**Table of formation energy, Poisson's ratio and Debye temperature for crystals that contain bromine**

This table collects calculated formation energy, Poisson's ratio and Debye temperature for 13 crystals that contain bromine. The method throughout is PET-OMat-S, and the program is UPET 0.3.1. The mean atomic mass is given from the formula of each crystal. No calculation of the structure enters it.

```
crystal	formation energy (eV/atom)	mean atomic mass (u)	Poisson's ratio	elastic Debye temperature (K)
Ca3AsBr3 (Pm-3m)	-1.8713	62.12	0.2233	277.40
Ca4I5Br3 (Cm)	-1.8939	86.21	0.2195	134.25
Cu6Br3N (Fm-3m)	0.2033	63.50	0.4493	127.34
Ca2I3Br (C2/m)	-1.8378	90.13	0.2632	143.69
Rb2CuPbBr6 (Fm-3m)	-1.1891	92.11	0.3611	134.06
Li4BrCl3 (C2/m)	-1.8797	26.75	0.2363	344.21
Ti4P2IBr (P-6m2)	-0.7772	57.53	0.2252	414.01
Li6VBr7Cl (I4mm)	-1.5583	45.82	0.2516	233.35
CsCdBr3 (cubic perovskite)	-1.3793	97.01	0.3020	161.10
Cs8BaPbBr12 (R-3)	-1.8777	107.58	0.2831	102.61
Li6VBr4Cl4 (I4/mmm)	-1.6716	36.93	0.2329	274.63
CsSnBrCl2 (P4/mmm)	-1.5370	80.48	0.3099	157.86
Cs2MgTiBr6 (P-3m1)	-1.6507	81.74	0.3322	110.30
```

Among these crystals the Debye temperature is highest for Ti4P2IBr and lowest for Cs8BaPbBr12, with values of 414.01 K and 102.61 K. As a rule, crystals with a higher Debye temperature have a lower mean atomic mass, though the tendency is not strict. Compare CsCdBr3 with Cu6Br3N: the Debye temperature of CsCdBr3 is higher (161.10 K against 127.34 K), while its mean atomic mass is higher (97.01 u against 63.50 u). This runs against the tendency. A mean Debye temperature of 284.06 K is found for the 3 crystals that contain lithium, against 176.26 K for all other crystals in the table.